Crystals that contain bismuth and their density, volume per atom and formation energy

Here you find calculated density, volume per atom and formation energy for 10 crystals that contain bismuth. The method is SevenNet-l3i5, and the program is SevenNet. No calculation is needed for the mean atomic mass. The formula gives it.

| crystal | mean atomic mass (u) | density (g/cm³) | volume per atom (Å³) | formation energy (eV/atom) |
|---|---|---|---|---|
| Cs2TlBiF6 (Fm-3m) | 79.32 | 5.34 | 24.7 | −2.51 |
| GeBiSbTe4 (P2) | 130.54 | 6.38 | 34.0 | −0.09 |
| TaSn2BiO6 (Fm-3m) | 72.33 | 7.70 | 15.6 | −1.52 |
| CsBi2 (cubic Laves) | 183.62 | 7.73 | 39.5 | −0.30 |
| Pt4Bi7Sb (R3) | 197.08 | 12.51 | 26.2 | −0.27 |
| Ca2AlBiO6 (Fm-3m) | 41.21 | 5.45 | 12.6 | −2.14 |
| PtBi2 (Pa-3) | 204.35 | 12.80 | 26.5 | −0.25 |
| LiPb2BiO6 (P4/mmm) | 72.63 | 7.84 | 15.4 | −0.82 |
| AuBi2 (P6/mmm) | 204.98 | 11.94 | 28.5 | 0.19 |
| LiBi (P4/mmm) | 107.96 | 7.40 | 24.2 | −0.37 |

As a rule, a higher formation energy comes with a higher mean atomic mass. There may be exceptions. Compare GeBiSbTe4 (formation energy −0.09 eV/atom, mean atomic mass 130.54 u) with Pt4Bi7Sb (formation energy −0.27 eV/atom, mean atomic mass 197.08 u). GeBiSbTe4 has the higher formation energy, yet the lower mean atomic mass. The mean formation energy is −1.49 eV/atom for the 3 crystals that contain oxygen. It is −0.51 eV/atom for the remaining crystals. AuBi2 has the highest formation energy in the table, with 0.19 eV/atom. Cs2TlBiF6 has the lowest formation energy, with −2.51 eV/atom.